Table of maximum atomic spin moment, density and volume per atom for crystals that contain nickel

This table contains calculated values of maximum atomic spin moment, density and volume per atom for 6 crystals that contain nickel. The calculations used HSE06 and were carried out in the unnamed code. Mean atomic masses are obtained from the formulas, not from the calculations.

| crystal | structure | max. spin moment of an atom (μB) | density (g/cm³) | volume per atom (Å³) | mean atomic mass (u) |
|---|---|---|---|---|---|
| La2NiS4 | I4/mmm | 1.37 | 5.10 | 21.633 | 66.4 |
| La2NiSe4 | I4/mmm | 1.31 | 6.24 | 24.790 | 93.2 |
| La2NiO4 | I4/mmm | 1.65 | 7.10 | 13.375 | 57.2 |
| NiWO4 | P2/c | 1.76 | 7.93 | 10.698 | 51.1 |
| Fe2NiSn | F-43m | 3.28 | 8.77 | 13.692 | 72.3 |
| CoNiPt4 | P4/nmm | 2.44 | 17.42 | 14.268 | 149.7 |

- Volume per atom ranges from 10.698 Å³ for NiWO4 to 24.790 Å³ for La2NiSe4.
- In general, where the mean atomic mass is higher, the volume per atom is larger too.
- Compare Fe2NiSn (mean atomic mass 72.3 u, volume per atom 13.692 Å³) with La2NiS4 (mean atomic mass 66.4 u, volume per atom 21.633 Å³). Here the crystal with the higher mean atomic mass has the smaller volume per atom.
- Of the crystals in the table, 3 contain lanthanum. Their mean volume per atom is 19.933 Å³, compared with 12.886 Å³ for the others.
- Going down the group in the series La2NiO4 13.375 Å³, La2NiS4 21.633 Å³, La2NiSe4 24.790 Å³, the volume per atom increases monotonically.